### A table of calculated density and lattice parameter a for crystals with the Heusler structure that contain gold

We calculated the density and lattice parameter a of 12 crystals with the Heusler structure that contain gold with PBEsol, using GPAW 26.7.0, and collected the results in the table below.

```
crystal,density (g/cm³),a (Å)
Au2PdSn,14.6,6.557
Ni2AuPb,14.4,6.215
Ni2AuSn,12.6,6.113
CdAg2Au,12.5,6.534
Ni2AuGe,12.3,5.935
Ag2AuSn,11.9,6.662
Cu2AuSn,11.9,6.280
GaFe2Au,11.6,6.011
AlCu2Au,10.7,6.025
Li2AgAu,8.9,6.190
Ca2AuBi,7.7,7.493
RbKAu2,7.0,7.908
```

The extremes of the density were 14.6 g/cm³ for Au2PdSn and 7.0 g/cm³ for RbKAu2. No clear relation between the density and the lattice parameter a was found in this table. The 3 crystals that contain nickel had a mean density of 13.1 g/cm³, compared with 10.8 g/cm³ for the others. The density increased monotonically down the group in the series Ni2AuGe 12.3 g/cm³, Ni2AuSn 12.6 g/cm³, Ni2AuPb 14.4 g/cm³.